## Calculated magnetocrystalline anisotropy energy and mean nearest-neighbour distance for crystals that contain cobalt

Calculations with r2SCAN in the unnamed plane-wave code gave the magnetocrystalline anisotropy energy and mean nearest-neighbour distance listed here. The table holds 6 crystals that contain cobalt. The mean atomic mass is not a calculated result. It follows from the formula.

\begin{tabular}{lrrr}
\hline
crystal & magnetic anisotropy, positive for an easy axis (meV/atom) & mean atomic mass (u) & mean nearest-neighbour distance (Å) \\
\hline
Sc2GaCo (P4/mmm) & 0.01 & 54.6 & 2.7858 \\
Sc2AlCo (P4/mmm) & 0.01 & 44.0 & 2.7925 \\
CoPt7 (Fm-3m) & 0.00 & 178.1 & 2.7651 \\
ZnFe2Co4Si (P4/mmm) & -0.01 & 55.1 & 2.4143 \\
CaCoNiSn2 (I-4m2) & -0.04 & 79.0 & 2.6829 \\
CoPt2 (I4/mmm) & -0.23 & 149.7 & 2.6275 \\
\hline
\end{tabular}

Crystals with a larger mean nearest-neighbour distance mostly have a higher magnetocrystalline anisotropy energy as well. The tendency does not hold for CaCoNiSn2 and ZnFe2Co4Si. The mean nearest-neighbour distance is 2.6829 Å for CaCoNiSn2 and 2.4143 Å for ZnFe2Co4Si. The magnetocrystalline anisotropy energy is -0.04 meV/atom for CaCoNiSn2 and -0.01 meV/atom for ZnFe2Co4Si, so lower for CaCoNiSn2.